Table of ionisation energy, band gap and electron affinity for films that contain barium

The following data cover 19 films that contain barium. For each, the table gives the ionisation energy, band gap and electron affinity, calculated with r2SCAN in GPAW 26.7.0.

```
crystal,crystal structure,film,ionisation energy (eV),band gap (eV),electron affinity (eV)
BaTeS2(100),P-42_1m,14.4 Å,5.47,1.5,4.0
Ba2TlPCl2(11-20),P-6m2,6.6 Å,2.72,0.3,2.4
Ba2CaMoO6(110),Fm-3m,11.8 Å,5.09,2.3,2.7
BaSrTe2(001),–,"13 Å, Ba at the surface",4.21,2.0,2.2
BaMgC2O6(11-20),R-3m,5.0 Å,6.78,4.7,2.1
Ba2YTaO6(110),Fm-3m,6.0 Å,5.15,2.6,2.5
Ba2S3(110),I4_1md,8.3 Å,4.57,2.4,2.1
BaGeO3(001),P2_12_12_1,6.4 Å,5.42,4.2,1.2
Ba2YNbO6(110),Fm-3m,12.0 Å,5.39,2.9,2.5
BaH2(100),Pnma,13.3 Å,4.99,3.2,1.7
BaNa2S2(11-20),P-3m1,11.4 Å,4.50,2.9,1.6
BaWO4(110),I4_1/amd,11.3 Å,7.33,4.7,2.7
BaO2(001),I4/mmm,10.1 Å,4.58,2.8,1.8
BaSe(001),rock salt,16.7 Å,4.42,2.3,2.1
BaAg2SnS4(010),I222,7.1 Å,5.93,2.0,3.9
BaSnS2(010),P2_1/c,6.0 Å,4.10,2.5,1.6
BaSrF4(100),P4/nmm,6.3 Å,6.48,6.0,0.5
Ba2PdO3(001),Immm,19.8 Å,2.36,0.3,2.1
BaCuO2(001),Cmcm,8.0 Å,3.64,0.8,2.9
```

As a rule, crystals with a larger band gap also have a higher ionisation energy, though the tendency is not strict. BaNa2S2(11-20) and BaTeS2(100) show an exception. The band gap is larger for BaNa2S2(11-20) (2.9 eV, against 1.5 eV for BaTeS2(100)), yet the ionisation energy of BaNa2S2(11-20) is lower: 4.50 eV against 5.47 eV. The same departure from the tendency also appears for BaO2(001) and BaAg2SnS4(010): the band gap of BaO2(001) is larger (2.8 eV versus 2.0 eV), but its ionisation energy is lower, at 4.58 eV compared with 5.93 eV.